### Calculated minimum optical phonon frequency, linear thermal expansion coefficient at 300 K and elastic constant C44 of crystals of two elements

The table below lists the minimum optical phonon frequency, linear thermal expansion coefficient at 300 K and elastic constant C44 of 9 crystals of two elements. All values were calculated with PET-OMAD-S in UPET 0.3.1.

```
crystal              min. optical phonon at Γ (cm⁻¹)  linear thermal expansion at 300 K (×10⁻⁶/K)  C44 (GPa)
Li3In2 (R-3m)                                     99                                        28.94       19.6
CaAl2 (cubic Laves)                              149                                        10.65       36.1
BaGe2 (CdI2 type)                                103                                        18.23       41.7
V2C (CdI2 type)                                  236                                         5.14       55.6
NbMo3 (P4/mmm)                                   164                                         5.43       63.9
RuS2 (Pa-3)                                      173                                         6.70       94.7
HfIr3 (Cu3Au type)                               131                                         7.31      193.9
CO2 (P4_32_12)                                   167                                         6.90      198.0
SiO2 (Pa-3)                                      324                                         5.06      212.1
```

The minimum optical phonon frequency and the linear thermal expansion coefficient at 300 K tended to move in opposite directions: where the minimum optical phonon frequency was higher, the linear thermal expansion coefficient at 300 K was usually smaller. A comparison of CaAl2 and HfIr3 gave a contrary result: CaAl2 had a higher minimum optical phonon frequency (149 cm⁻¹, against 131 cm⁻¹ for HfIr3), but its linear thermal expansion coefficient at 300 K was larger (10.65 ×10⁻⁶/K, against 7.31 ×10⁻⁶/K). The linear thermal expansion coefficient at 300 K ranged from 5.06 ×10⁻⁶/K for SiO2 to 28.94 ×10⁻⁶/K for Li3In2.